### Crystals with the zinc-blende structure compared by band gap, density and volume per atom

The band gap, density and volume per atom shown here were calculated for 13 crystals with the zinc-blende structure with VASP 6.6.1 at the LAK level. Mean atomic masses are taken from the formulas, not from the calculations.

```
crystal  band gap (eV)  density (g/cm³)  mean atomic mass (u)  volume per atom (Å³)
PdSb               0.0              6.6                   114                28.643
ZnTe               1.7              5.3                    96                30.217
GaSb               0.2              5.2                    96                30.645
GeSn               0.0              5.2                    96                30.601
HfC                0.8              9.8                    95                16.153
AlSb               1.7              4.0                    74                30.771
SiSn               1.0              4.3                    73                28.377
ZnSe               2.1              5.0                    72                23.761
CdO                0.2              6.2                    64                17.203
AlAs               2.2              3.6                    51                23.547
ZnS                3.0              4.0                    49                20.437
BeSe               3.6              4.2                    44                17.584
BN                 5.5              3.5                    12                 5.964
```

For most crystals, the larger the volume per atom, the higher the mean atomic mass. The trend does not always hold. AlSb has a larger volume per atom than PdSb (30.771 Å³ against 28.643 Å³), yet its mean atomic mass is lower: 74 u compared with 114 u. A further case is AlAs against HfC. Although AlAs has the larger volume per atom (23.547 Å³ versus 16.153 Å³), its mean atomic mass is lower, at 51 u compared with 95 u for HfC.